## Lattice parameter a and formation energy across crystals of space group Fm-3m that contain selenium

This table gathers the lattice parameter a and formation energy of 6 crystals of space group Fm-3m that contain selenium, all computed at the PET-OMat-S level with UPET.

\begin{tabular}{lrr}
\hline
crystal & a (Å) & formation energy (eV/atom) \\
\hline
CrMoSe6 & 9.7320 & 0.23 \\
FeCo8Se8 & 10.3247 & -0.21 \\
Sr2FeWSe6 & 10.0096 & -0.66 \\
Sr2FeMoSe6 & 9.9614 & -0.70 \\
La2AlFeSe6 & 9.7452 & -0.96 \\
La2TiAlSe6 & 9.9216 & -1.20 \\
\hline
\end{tabular}

The spread in lattice parameter a is bounded by CrMoSe6, at 9.7320 Å, and FeCo8Se8, at 10.3247 Å. No consistent connection between lattice parameter a and formation energy can be read from these values.